### Calculated elastic constant C12, Young's modulus and mean nearest-neighbour distance for crystals of space group P-3m1 that contain nickel

Using UPET 0.3.1 at the PET-OMat-S level, we computed the elastic constant C12, Young's modulus and mean nearest-neighbour distance of 12 crystals of space group P-3m1 that contain nickel. The table collects these results.

```json
[
  {"crystal": "CdNiSn2", "C12 (GPa)": 42.9, "Young's modulus (GPa)": 74.1, "mean nearest-neighbour distance (Å)": 2.69},
  {"crystal": "ZnNiSb2", "C12 (GPa)": 54.6, "Young's modulus (GPa)": 76.1, "mean nearest-neighbour distance (Å)": 2.62},
  {"crystal": "NiCuTe2", "C12 (GPa)": 74.7, "Young's modulus (GPa)": 60.2, "mean nearest-neighbour distance (Å)": 2.68},
  {"crystal": "Al6Ni2Ru", "C12 (GPa)": 88.1, "Young's modulus (GPa)": 97.2, "mean nearest-neighbour distance (Å)": 2.46},
  {"crystal": "NiPtTe2", "C12 (GPa)": 89.1, "Young's modulus (GPa)": 71.1, "mean nearest-neighbour distance (Å)": 2.71},
  {"crystal": "MnFe2Ni9", "C12 (GPa)": 115.5, "Young's modulus (GPa)": 239.7, "mean nearest-neighbour distance (Å)": 2.49},
  {"crystal": "Fe3Co4Ni2Sn3", "C12 (GPa)": 124.3, "Young's modulus (GPa)": 67.5, "mean nearest-neighbour distance (Å)": 2.57},
  {"crystal": "CoNi2", "C12 (GPa)": 130.3, "Young's modulus (GPa)": 251.8, "mean nearest-neighbour distance (Å)": 2.47},
  {"crystal": "NiIr2Si6", "C12 (GPa)": 131.8, "Young's modulus (GPa)": 99.0, "mean nearest-neighbour distance (Å)": 2.41},
  {"crystal": "FeNi2Pt", "C12 (GPa)": 151.8, "Young's modulus (GPa)": 192.1, "mean nearest-neighbour distance (Å)": 2.52},
  {"crystal": "MnNiP2", "C12 (GPa)": 170.3, "Young's modulus (GPa)": 193.7, "mean nearest-neighbour distance (Å)": 2.32},
  {"crystal": "Ni3IrSi2", "C12 (GPa)": 214.9, "Young's modulus (GPa)": 175.2, "mean nearest-neighbour distance (Å)": 2.38}
]
```

Of the crystals in the table, Ni3IrSi2 has the highest elastic constant C12, 214.9 GPa, and CdNiSn2 has the lowest, 42.9 GPa. In most cases, the crystal with the higher elastic constant C12 has the smaller mean nearest-neighbour distance.

The tendency does not hold for NiPtTe2 and ZnNiSb2. The elastic constant C12 of NiPtTe2 is higher, 89.1 GPa against 54.6 GPa, but its mean nearest-neighbour distance, 2.71 Å, is larger than that of ZnNiSb2, 2.62 Å. One more exception: the elastic constant C12 is higher for Fe3Co4Ni2Sn3 (124.3 GPa) than for Al6Ni2Ru (88.1 GPa), but the mean nearest-neighbour distance of Fe3Co4Ni2Sn3, 2.57 Å, is larger than the 2.46 Å found for Al6Ni2Ru.